For 14 crystals that contain magnesium, I computed the elastic constant C12, shear modulus and elastic constant C44 with UPET at the PET-OMat-S level, and the results are collected in the following table.

```
crystal,structure,C12 (GPa),shear modulus (GPa),C44 (GPa)
MgCrN2,P6_3/mmc,168.6,184.8,175.50
MgCo6Si6,P6/mmm,104.7,105.4,90.30
MgHf11Si8,P4/m,59.1,91.8,112.66
MgCdGePbO6,R3,108.3,62.1,53.79
Mg4SnTeSe4,R3m,32.2,33.1,35.16
Mg2ZrHfS6,R3,59.1,30.0,29.04
CeMgBiSb,P4/nmm,40.5,26.9,27.30
MgPb2Se2S,P3m1,33.7,25.3,34.57
Li2MgSiGe2,R3m,36.7,23.2,24.25
MgIn3Pt2,R3m,70.7,20.0,19.16
MgBeCd2S4,P3m1,47.6,15.4,16.18
Mg2HgTe2Se,I-4m2,21.5,14.1,20.10
Mg10InPb,P-62m,26.9,11.7,10.80
NaMgGa2Ge2,P3m1,64.1,9.3,28.14
```

The table shows a general trend of higher shear moduli in crystals with higher elastic constants C44. Compared with MgIn3Pt2, NaMgGa2Ge2 has a higher elastic constant C44, 28.14 GPa against 19.16 GPa. Its shear modulus, however, is lower: 9.3 GPa for NaMgGa2Ge2 and 20.0 GPa for MgIn3Pt2. The elastic constant C44 is highest for MgCrN2 and lowest for Mg10InPb, with values of 175.50 GPa and 10.80 GPa.